**Computed defect formation energy and maximum gap near the Fermi level of some point defects in crystals that contain cadmium**

Using ABINIT, the defect formation energy and maximum gap near the Fermi level of 10 point defects in crystals that contain cadmium were calculated with PBE. The results are set out in the table below.

```
crystal     crystal structure                                             defect  defect formation energy (eV)  max. gap near the Fermi level (eV)
ZnCd3Te4                 P3m1                       Zn vacancy, cell of 31 atoms                           2.3                                 0.7
CdHgSeS                   R3m                       Hg vacancy, cell of 27 atoms                           2.2                                 0.2
Cd4Hg2TeS5                 Cm         Cd vacancy (site 1 of 4), cell of 23 atoms                           3.4                                 0.5
Zn5CdSe2S4               P3m1   Cd-on-S antisite (site 4 of 4), cell of 36 atoms                           4.4                                 1.4
MgZnCd2Te4                 Cm                Cd-on-Zn antisite, cell of 32 atoms                          -0.1                                 1.0
Ga2CdO4                spinel                   H interstitial, cell of 29 atoms                           1.4                                 1.5
Mg2ZnCdO4                  Cm          O vacancy (site 6 of 8), cell of 31 atoms                           4.7                                 0.3
Zn3CdSe2S2               P3m1        Zn vacancy (next to 4 Se), cell of 31 atoms                           3.2                                 1.2
Cd3SeS2                  P3m1                  Cd interstitial, cell of 37 atoms                           1.8                                 0.4
MgZn3Cd2O6               P3m1  Mg-on-Zn antisite (site 2 of 3), cell of 36 atoms                          -2.4                                 0.4
```

The maximum gap near the Fermi level ranges from 0.2 eV for the Hg vacancy in CdHgSeS to 1.5 eV for the H interstitial in Ga2CdO4. There is no obvious connection here between maximum gap near the Fermi level and defect formation energy.